Using PBEsol+D3 as implemented in GPAW, the density and volume per atom of 17 crystals that contain aluminium were calculated. The results are shown below. The mean atomic mass follows from the formula, so it is not a calculated result.

```
crystal    structure  density (g/cm³)  volume per atom (Å³)  mean atomic mass (u)
AlIr       CsCl type             13.9                  13.1                109.60
AlCu3     Cu3Au type              7.8                  11.6                 54.41
Ti3Al          P-6m2              4.4                  16.0                 42.65
MgAl2Ge2       P-3m1              3.8                  19.4                 44.71
TiAl3     Cu3Au type              3.6                  15.0                 32.20
AlPt       CsCl type             13.2                  14.0                111.03
TiAl3           Pmm2              3.5                  15.5                 32.20
Zr2AlSi         Amm2              5.5                  17.9                 59.38
Al3Cu2         P-3m1              4.9                  14.2                 41.61
AlNi       CsCl type              6.2                  11.5                 42.84
Al3Cu         P4/mmm              4.2                  14.4                 36.12
AlRh       CsCl type              8.4                  12.9                 64.95
AlAu       CsCl type             11.8                  15.7                111.98
Al2Cu         I4/mcm              4.7                  14.0                 39.17
Al2Cu         I4/mmm              4.3                  15.3                 39.17
AlCu       CsCl type              6.0                  12.6                 45.26
TiAl       CsCl type              4.1                  15.3                 37.42
```

Where the mean atomic mass is higher, the density is mostly higher as well. MgAl2Ge2 goes against this trend. Its mean atomic mass is higher than that of Al2Cu (I4/mcm), 44.71 u against 39.17 u. Yet its density is lower, 3.8 g/cm³ against 4.7 g/cm³. That MgAl2Ge2 is less dense than Al2Cu (I4/mcm) while having heavier atoms is explained by the volume per atom, which is 19.4 Å³ for MgAl2Ge2 and 14.0 Å³ for Al2Cu (I4/mcm). Density follows directly from mass divided by volume per atom. Among the 4 crystals that contain titanium, the density averages 3.9 g/cm³, while the others average 7.3 g/cm³. AlIr shows the highest density in the table (13.9 g/cm³), while the lowest belongs to TiAl3 (Pmm2) (3.5 g/cm³).